For 9 crystals of space group Pmm2, the table gives the density of states near the Fermi level, density and mean nearest-neighbour distance as calculated with r2SCAN in VASP.

```
crystal     DOS within 0.2 eV of the Fermi level (states/eV per atom)  density (g/cm³)  mean nearest-neighbour distance (Å)
ZrTi2NiSi4                                                       0.61             4.97                               2.4743
Co3IrMo4                                                         0.90            11.76                               2.6089
AlBPN                                                            0.16             3.09                               1.7877
NiRuWMo                                                          0.92            13.09                               2.6492
ZrMoSi2                                                          0.45             6.13                               2.6245
Zr2TaNbN4                                                        0.31             9.41                               2.2250
Mn2FePd4Pt                                                       0.50            11.09                               2.6644
Ni3Cu3Sb2                                                        0.50             9.47                               2.5936
TiMo                                                             1.04             7.45                               2.6756
```

Crystals with a larger mean nearest-neighbour distance tend to have a higher density of states near the Fermi level as well, though not without exception. Compare ZrMoSi2 and ZrTi2NiSi4: the first has the larger mean nearest-neighbour distance, 2.6245 Å against 2.4743 Å, but its density of states near the Fermi level is lower, 0.45 states/eV per atom against 0.61 states/eV per atom.

Of the crystals in the table, TiMo has the largest mean nearest-neighbour distance, 2.6756 Å, and AlBPN the smallest mean nearest-neighbour distance, 1.7877 Å. Although the mean nearest-neighbour distance of Co3IrMo4 (2.6089 Å) is close to that of ZrMoSi2 (2.6245 Å), their densities of states near the Fermi level differ clearly, at 0.90 states/eV per atom and 0.45 states/eV per atom.